This table brings together 20 crystals that contain aluminium and reports their volume per atom and density, which we compute with MACE-MPA-0+D3(BJ) in MACE. The mean atomic mass does not come from the calculations but follows directly from the formula.

```
crystal     structure  volume per atom (Å³)  mean atomic mass (u)  density (g/cm³)
AlB2N3         Cmc2_1                 7.053                 15.10             3.56
Mg4NbAlO8         I-4                12.773                 24.65             3.20
Al2PN            P3m1                14.826                 24.74             2.77
MgAl4CdO8       F-43m                10.084                 26.62             4.38
YScAl2O6         Imm2                 9.866                 28.38             4.78
AlGa3O6            Cm                10.339                 33.21             5.33
YAl2Cu3O6        C2/m                11.590                 35.79             5.13
ScAlInN3       P2_1/m                10.726                 38.13             5.90
LuSc2AlO6       P-6m2                11.929                 38.79             5.40
Sc3AlIn2N6       C2/m                11.238                 39.63             5.86
Al2Ga3P5          R3m                20.203                 41.80             3.44
TaAlO4           Cmmm                10.438                 45.32             7.21
Al4As3P            Cm                22.195                 45.46             3.40
YAlIn2N4       I4/mmm                12.208                 50.19             6.83
AlInP2          P-4m2                22.887                 50.94             3.70
AlBiO3           R-3c                10.933                 56.79             8.63
Ba2TaAlO6       Fm-3m                12.787                 57.86             7.51
Al5Sb2As3         R3m                24.871                 60.32             4.03
Al2Au2SeS3         C2                21.073                 77.88             6.14
AlGa5Sb6         C222                28.730                 92.18             5.33
```

The mean atomic mass and the volume per atom mostly rise together in this table. TaAlO4 and Al2PN run against this trend: TaAlO4 has the higher mean atomic mass (45.32 u against 24.74 u), yet its volume per atom is smaller, 10.438 Å³ against 14.826 Å³. For TaAlO4 the mean atomic mass is 45.32 u and for Al4As3P it is 45.46 u, almost the same, but the volume per atom reaches 10.438 Å³ and 22.195 Å³ respectively. Averaged over the 9 crystals that contain oxygen, the volume per atom comes to 11.193 Å³, compared with 17.819 Å³ for the rest. AlGa5Sb6 has the largest volume per atom in the table, 28.730 Å³, and AlB2N3 the smallest, 7.053 Å³.